Table of ionisation energy, minimum direct gap and electron affinity for films that contain tellurium

Table below has 19 films that contain tellurium. Columns: ionisation energy, minimum direct gap and electron affinity. All values calculated with HSE06 in VASP. Before these runs, all structures were relaxed with PBE.

\begin{tabular}{lrrrrr}
\hline
crystal & crystal structure & film & ionisation energy (eV) & minimum direct gap (eV) & electron affinity (eV) \\
\hline
BaTe(110) & rock salt & 12.5 Å & 4.3 & 1.9 & 2.374 \\
SnPbTeS(11-20) & R3m & 6.6 Å & 4.7 & 1.1 & 3.910 \\
SnPb2Te2Se(10-10) & P-3m1 & 15.7 Å & 4.7 & 0.9 & 3.826 \\
SrMgTeSe(11-20) & R3m & 8.7 Å & 5.1 & 2.6 & 2.512 \\
Pb5Te4Se(100) & C2/m & 19.8 Å & 5.2 & 1.2 & 3.933 \\
Ge3TeSeS(010) & Cm & 8.0 Å & 5.3 & 1.6 & 3.910 \\
HgTe(110) & zinc blende & 11.7 Å & 5.3 & 0.9 & 4.445 \\
CdPbTeSe(11-20) & R3m & 6.5 Å & 5.4 & 2.4 & 3.131 \\
Ge2TeS(010) & Cm & 4.0 Å & 5.5 & 1.9 & 3.755 \\
HgCdTe2(11-20) & R3m & 4.7 Å & 5.7 & 2.2 & 3.459 \\
CdTe(110) & zinc blende & 9.4 Å & 5.8 & 2.1 & 3.665 \\
Hg2TeSe(11-20) & P3m1 & 4.6 Å & 5.9 & 2.2 & 3.690 \\
CdHgTeSe(11-20) & R3m & 4.6 Å & 5.9 & 2.3 & 3.580 \\
Zn2Hg2TeSe2S(11-20) & R3m & 10.7 Å & 5.9 & 1.6 & 4.360 \\
ZnHgTeSe(11-20) & R3m & 4.4 Å & 6.0 & 2.5 & 3.480 \\
Mg2TeS(010) & Cm & 6.5 Å & 6.1 & 3.3 & 2.893 \\
MgCdTe2(11-20) & R3m & 4.6 Å & 6.2 & 3.1 & 3.071 \\
BeTe(11-20) & wurtzite & 4.0 Å & 6.5 & 3.8 & 2.718 \\
Cs2TeCl6(111) & Fm-3m & 12.5 Å & 6.7 & 3.8 & 3.081 \\
\hline
\end{tabular}

Most crystals here follow one pattern. The larger the electron affinity, the smaller the minimum direct gap. A few break it. One case that does not fit: ZnHgTeSe(11-20) against BaTe(110). The electron affinity of ZnHgTeSe(11-20) is larger (3.480 eV against 2.374 eV). Its minimum direct gap is larger (2.5 eV against 1.9 eV). Close in electron affinity, not in minimum direct gap. CdPbTeSe(11-20): 3.131 eV and 2.4 eV. Cs2TeCl6(111): 3.081 eV and 3.8 eV. Of these crystals, 4 contain lead. Their minimum direct gaps average 1.4 eV, against 2.4 eV for the others.